### Exercise: energy above the bulk and band gap of sheets that contain sulfur

This exercise uses calculated data for 10 sheets that contain sulfur. The table gives energy above the bulk and band gap, obtained with r2SCAN+D3(BJ) in GPAW.

```
crystal             form  energy above the bulk (J/m²)  band gap (eV)
WMo3Se4S4   single layer                         0.466           1.68
W2MoSe3S3       2 layers                         0.454           1.26
W2Se3S          3 layers                         0.482           1.02
MnS2        single layer                         0.391           0.81
TiSn2Se3S3  single layer                         0.304           0.34
TaS2            5 layers                         0.479           0.00
VMoS4       single layer                         0.480           0.00
TiSnSe2S2   single layer                         0.323           0.00
TaMoSe2S2   single layer                         0.449           0.00
Nb2PdSe3S3  single layer                         0.437           0.00
```

Does the energy above the bulk follow the band gap? For these crystals, no clear pattern emerges. Of the crystals in the table, 3 contain tungsten. Their average band gap is 1.32 eV. For the remaining crystals the average is 0.16 eV.